**Bulk modulus, elastic constant C33 and elastic constant C44 in a set of crystals of three elements**

This entry holds the bulk modulus, elastic constant C33 and elastic constant C44 of 15 crystals of three elements, as calculated with PET-OMat-S in UPET 0.3.1.

```
crystal   structure  bulk modulus (GPa)  C33 (GPa)  C44 (GPa)
FeHgSb2       P-3m1               44.42      80.90       22.1
Ge2Sn3C9        R3m              112.35     195.64       14.5
HfNb2O6    P4_2/mnm              211.74     346.42       75.3
Ti3NbN4      I4/mmm              276.02     550.61      120.4
ScFe3B2      P6/mmm              203.21     211.47      136.4
PbSnS2         R-3m               54.22      74.80       42.8
Al4As3P       I-42m               70.79     108.15       52.8
YAl8Au4      I4/mmm               97.03     123.56       10.2
SiSnC2         P3m1              156.77     381.24       99.8
NiPt2Re      P4/mmm              282.05     379.49       92.5
LuGa2Ni2     I4/mmm              111.40     157.17       46.8
Ga2TlP3       I-4m2               61.80      95.38       47.9
Mg2TeS          R3m               42.13      71.84       10.3
NbCu3Se4      I-42m               64.48      78.39       18.1
TiAlCu         P3m1               96.98     220.05       34.2
```

On the whole, the elastic constant C33 rises with the elastic constant C44: where the elastic constant C44 is higher, the elastic constant C33 is mostly higher too. For PbSnS2 and YAl8Au4 the order is different: PbSnS2 has the higher elastic constant C44 (42.8 GPa versus 10.2 GPa), while its elastic constant C33 (74.80 GPa) is lower than that of YAl8Au4 (123.56 GPa).

Al4As3P likewise does not follow the pattern when set beside TiAlCu. With 52.8 GPa against 34.2 GPa, its elastic constant C44 is higher, while its elastic constant C33 is lower: 108.15 GPa for Al4As3P and 220.05 GPa for TiAlCu. The highest elastic constant C44 in the table belongs to ScFe3B2 (136.4 GPa), the lowest to YAl8Au4 (10.2 GPa).